### Volume per atom and density calculated for crystals of two elements

Calculated values of the volume per atom and density for 7 crystals of two elements are summarized below. The calculations used PET-OMAD-S as implemented in UPET.

\begin{tabular}{lrrr}
\hline
crystal & structure & volume per atom (Å³) & density (g/cm³) \\
\hline
TiBe12 & I4/mmm & 8.5 & 2.35 \\
Al3Mo2 & I4/mmm & 15.2 & 5.98 \\
TaW & Fd-3m & 16.5 & 18.34 \\
SiGe5 & I-4m2 & 22.2 & 4.87 \\
Y5Sb3 & P6\_3/mcm & 26.5 & 6.33 \\
Si5Sn7 & P3m1 & 27.9 & 4.81 \\
Rb2S3 & Cmc2\_1 & 29.2 & 3.04 \\
\hline
\end{tabular}

Within this table, the volume per atom and the density show no clear relation. Dividing the mean atomic mass by the volume per atom gives the density. When these are expressed in u and Å³, the conversion to g/cm³ requires a factor of 1.6605. The values of the density span a range between TiBe12, at 2.35 g/cm³, and TaW, at 18.34 g/cm³.